Calculated volumes per atom of crystals with the rock-salt structure

What follows is a table of volumes per atom for 10 crystals with the rock-salt structure, computed with VASP 6.6.1 at the PBEsol+D3 level. No calculation is needed for the mean atomic mass, which is obtained from the composition given by the formula.

| crystal | volume per atom (Å³) | mean atomic mass (u) |
|---|---|---|
| NiO | 8.6 | 37.35 |
| NbC | 10.8 | 52.46 |
| HfC | 12.0 | 95.25 |
| TlS | 23.0 | 118.22 |
| PbSe | 27.9 | 143.09 |
| YSb | 28.2 | 105.33 |
| BaS | 31.6 | 84.70 |
| LaTe | 32.0 | 133.25 |
| PbTe | 32.8 | 167.40 |
| CsI | 56.2 | 129.91 |

As a rule, though not without exceptions, the crystals whose volume per atom is larger are also those whose mean atomic mass is higher. An example that runs the other way is BaS, whose volume per atom of 31.6 Å³ is larger than the 23.0 Å³ of TlS, while its mean atomic mass, 84.70 u, is lower than the 118.22 u found for TlS. In addition, the data set shows CsI with a larger volume per atom than PbSe (56.2 Å³ and 27.9 Å³, respectively), and CsI still ends up with a lower mean atomic mass, 129.91 u as opposed to 143.09 u.